UPET calculations with PET-MAD-S 1.6 gave the shear modulus, mean nearest-neighbour distance and bulk modulus of the 14 crystals that contain zirconium set out in the table.

| crystal | structure | shear modulus (GPa) | mean nearest-neighbour distance (Å) | bulk modulus (GPa) |
|---|---|---|---|---|
| ZrTaN2 | P-6m2 | 184.28 | 2.225 | 235.39 |
| ZrTaN2 | C2/m | 180.93 | 2.222 | 236.45 |
| Zr3HfCN3 | Amm2 | 149.65 | 2.281 | 216.17 |
| ZrHfTi6N8 | P2/m | 148.35 | 2.148 | 243.38 |
| ZrHf2Ti2N5 | I4/mmm | 136.15 | 2.188 | 228.34 |
| Zr2HfNb2N5 | R3m | 114.68 | 2.231 | 224.24 |
| ZrTaSi2 | Pmn2_1 | 100.20 | 2.523 | 166.02 |
| ZrHf3Si4 | Pm | 89.96 | 2.564 | 137.09 |
| Zr2AlP | Pmn2_1 | 81.43 | 2.594 | 126.58 |
| Zr4Se3S5 | P1 | 34.96 | 2.572 | 80.65 |
| Zr3Si3N8 | Pm | 33.28 | 1.824 | 177.19 |
| Zr3HfIn6Au6 | I-42m | 30.76 | 2.998 | 99.86 |
| SrZrSb2 | R-3m | 30.67 | 3.049 | 52.73 |
| Ca4Zr3HfTe12 | P-1 | 21.83 | 2.942 | 44.26 |

The largest mean nearest-neighbour distance in the table belongs to SrZrSb2 (3.049 Å), and the smallest to Zr3Si3N8 (1.824 Å). On the whole, crystals with a larger mean nearest-neighbour distance have a lower bulk modulus. The tendency is not without exceptions. Compare ZrTaN2 (P-6m2) and Zr3Si3N8. Although ZrTaN2 (P-6m2) has the larger mean nearest-neighbour distance (2.225 Å, with 1.824 Å for Zr3Si3N8), its bulk modulus is higher, at 235.39 GPa against 177.19 GPa. With a mean nearest-neighbour distance of 2.523 Å, ZrTaSi2 is very near Zr4Se3S5 at 2.572 Å. The bulk modulus is another matter: 166.02 GPa against 80.65 GPa.